The following table collects lattice parameter a and formation energy for 7 crystals of space group P4/mmm that contain oxygen. These are calculated values, obtained with rVV10 using the unnamed plane-wave code. The column with the mean atomic mass is not calculated. Its values follow from the formula of each crystal.

```
crystal,a (Å),mean atomic mass (u),formation energy (eV/atom)
Ba2TiSnO6,4.118,53.7,-2.8591
Sr2TiRuO6,3.942,42.0,-2.7010
Ba2TiRuO6,4.025,52.0,-2.6830
Ca2TiRuO6,3.889,32.5,-2.6124
TiRuPb2O6,3.976,65.9,-1.8243
ZnPb3O4,3.591,93.9,-1.1355
HgPb3O4,3.709,110.8,-0.9120
```

- The lattice parameter a of Ba2TiSnO6, 4.118 Å, is the largest in the table, while that of ZnPb3O4, 3.591 Å, is the smallest.
- If we compare the lattice parameter a with the formation energy, we see a general tendency for a larger lattice parameter a to come with a lower formation energy.
- An exception is Ba2TiRuO6. Its lattice parameter a (4.025 Å) is larger than that of Sr2TiRuO6 (3.942 Å), while its formation energy (-2.6830 eV/atom) is higher than that of Sr2TiRuO6 (-2.7010 eV/atom).
- The series Ca2TiRuO6 3.889 Å, Sr2TiRuO6 3.942 Å, Ba2TiRuO6 4.025 Å differs in a single element, taken further down the same group each time. Along it the lattice parameter a grows at every step.
- On average, the lattice parameter a is 3.759 Å for the 3 crystals that contain lead and 3.994 Å for the rest.

It should be kept in mind that these calculations say nothing about whether every crystal here can be made. Some are known only as calculated structures.